Point defects in crystals that contain oxygen: maximum atomic spin moment, change in volume per atom and distance to the site's neighbours

Here we list maximum atomic spin moment, change in volume per atom and distance to the site's neighbours for 9 point defects in crystals that contain oxygen. The calculations used PBEsol and were run in the unnamed plane-wave code.

| crystal | crystal structure | defect | max. spin moment of an atom (μB) | change in volume (%) | mean distance to neighbours (Å) |
|---|---|---|---|---|---|
| CaMoO4 | I4_1/a | Ta-doped, cell of 48 atoms | 0.1 | -0.101 | 1.867 |
| ZrO2 | P4_2/nmc | Ga-doped, cell of 24 atoms | 0.1 | -1.239 | 1.886 |
| SiO2 | P4_12_12 | 6.25% Nb | 0.5 | 3.315 | 1.912 |
| Ba3Nb2O8 | R-3m | Sn-doped, cell of 26 atoms | 0.2 | 0.376 | 1.953 |
| K2TaSbO6 | P4/mmm | 3.33% N | 0.5 | 0.540 | 2.013 |
| ScAl3O6 | R3 | N-doped, cell of 40 atoms | 0.5 | 0.606 | 2.026 |
| FeHO2 | Pmn2_1 | Zn-doped, cell of 32 atoms | 1.0 | 2.563 | 2.030 |
| Ni2SiO4 | spinel | Cu-doped, cell of 28 atoms | 1.6 | 0.336 | 2.079 |
| LaAlO3 | R-3c | Ag-doped, cell of 40 atoms | 0.8 | 3.495 | 2.088 |

The table shows a trend. Where the maximum atomic spin moment is larger, the distance to the site's neighbours is mostly larger. One exception is SiO2 with 6.25% Nb. It has a larger maximum atomic spin moment than Sn-doped Ba3Nb2O8 (0.5 μB against 0.2 μB), but its distance to the site's neighbours is smaller (1.912 Å against 1.953 Å).